## Minimum direct gap and ionisation energy computed for a set of films that contain aluminium

Computed values of the minimum direct gap and ionisation energy are given for 11 films that contain aluminium. We used r2SCAN within VASP 6.6.1. The geometries come from an earlier relaxation with PBEsol.

```
crystal             crystal structure                    film  minimum direct gap (eV)  ionisation energy (eV)
Li3Al3Br2F10(110)                   –  9 Å, Br at the surface                     5.29                     7.7
AlAgS2(110)                     I-42d                   9.9 Å                     2.55                     6.3
AlN(10-10)                          –  8 Å, Al at the surface                     3.15                     5.9
Al2GaAsP2(100)                   Imm2                  11.7 Å                     1.71                     5.7
AlGa2In2P5(11-20)                 R3m                   7.9 Å                     1.94                     5.6
Al4SbAs2P(11-20)                  R3m                   8.1 Å                     1.47                     5.4
AlGaInAs3(11-20)                 P3m1                   8.2 Å                     1.67                     5.3
Al2In3Sb4As(11-20)                R3m                   8.9 Å                     1.41                     5.0
AlInB2Sb4(010)                     Cm                   8.1 Å                     0.56                     4.8
Al3In2B5N10(11-20)                  –  7 Å, In at the surface                     1.10                     4.1
YAlN2(11-20)                     P3m1                   6.9 Å                     2.01                     3.6
```

Crystals with a larger minimum direct gap tend to have a higher ionisation energy. The trend is not strict. Compare YAlN2(11-20) with Al4SbAs2P(11-20). The minimum direct gap is larger for YAlN2(11-20) (2.01 eV against 1.47 eV). The ionisation energy is lower for YAlN2(11-20) (3.6 eV against 5.4 eV).